I calculated the density and volume per atom of 11 crystals of space group P3m1 with CHGNet 0.3.0+D3(BJ) in the chgnet package, and the table below lists the results. Unlike the other columns, the mean atomic mass is not computed but read off the formula.

| crystal | density (g/cm³) | volume per atom (Å³) | mean atomic mass (u) |
|---|---|---|---|
| Sc2GaN3 | 4.2 | 13.330 | 33.61 |
| Ga3AlAs4 | 4.9 | 22.531 | 66.98 |
| W3MoSe6S2 | 8.5 | 19.346 | 98.78 |
| ZnPbI4 | 6.1 | 35.632 | 130.03 |
| GaInP2 | 4.6 | 22.312 | 61.62 |
| GaIn2N3 | 6.6 | 14.233 | 56.90 |
| AlGa2N3 | 5.2 | 11.095 | 34.74 |
| SiC | 3.2 | 10.259 | 20.05 |
| Mg3Te2Se | 3.7 | 30.277 | 67.85 |
| HfSeS | 7.1 | 22.604 | 96.51 |
| ZrSnSe3S | 5.6 | 23.836 | 79.82 |

I see a tendency for the mean atomic mass to be higher where the volume per atom is larger. One exception is Mg3Te2Se: its volume per atom is larger than that of W3MoSe6S2 (30.277 Å³ against 19.346 Å³), yet its mean atomic mass is lower (67.85 u against 98.78 u).

The volume per atom runs from 10.259 Å³ for SiC up to 35.632 Å³ for ZnPbI4. Mean volume per atom: 12.886 Å³ over the 3 crystals that contain nitrogen, 23.350 Å³ over all others.